## Films with (100) faces: density of states near the Fermi level, work function and net spin moment per atom

This brief covers 13 films with (100) faces. Their density of states near the Fermi level, work function and net spin moment per atom were calculated with LDA, run in SIESTA. Before the calculations, the structures were relaxed using PBEsol.

| crystal | crystal structure | film | DOS within 0.2 eV of the Fermi level (states/eV per atom) | work function (eV) | net moment per atom (μB) |
|---|---|---|---|---|---|
| V2Ga4Pb(100) | – | 9 Å, Pb at the surface | 0.54 | 4.0 | 0.000 |
| CaMnZn2(100) | P4/nmm | 8.1 Å | 0.84 | 1.9 | 0.000 |
| NiPd(100) | C2/m | 12.8 Å | 1.69 | 5.3 | 0.544 |
| Ni3Pd(100) | Pmmn | 8.3 Å | 1.98 | 5.4 | 0.582 |
| Co2Sb(100) | P4/nmm | 5.6 Å | 1.34 | 4.6 | 0.739 |
| YMnAl(100) | P4/nmm | 10.5 Å | 1.05 | 3.4 | 0.795 |
| Co2Ru(100) | – | 9 Å, Co at the surface | 1.36 | 4.6 | 0.863 |
| CoRh(100) | C2/m | 16.6 Å | 1.52 | 5.3 | 1.036 |
| Mn2Au5(100) | C2/m | 13.5 Å | 0.42 | 4.9 | 1.202 |
| MnCoAs(100) | Pmm2 | 5.3 Å | 0.95 | 4.3 | 1.370 |
| Co3Pd(100) | Imm2 | 3.9 Å | 1.28 | 4.6 | 1.468 |
| Mn2Sb(100) | P4/nmm | 5.8 Å | 1.13 | 4.2 | 2.008 |
| Fe3Co(100) | Pmma | 5.9 Å | 0.95 | 4.9 | 2.396 |

In this table the net spin moment per atom and the work function show no clear relation.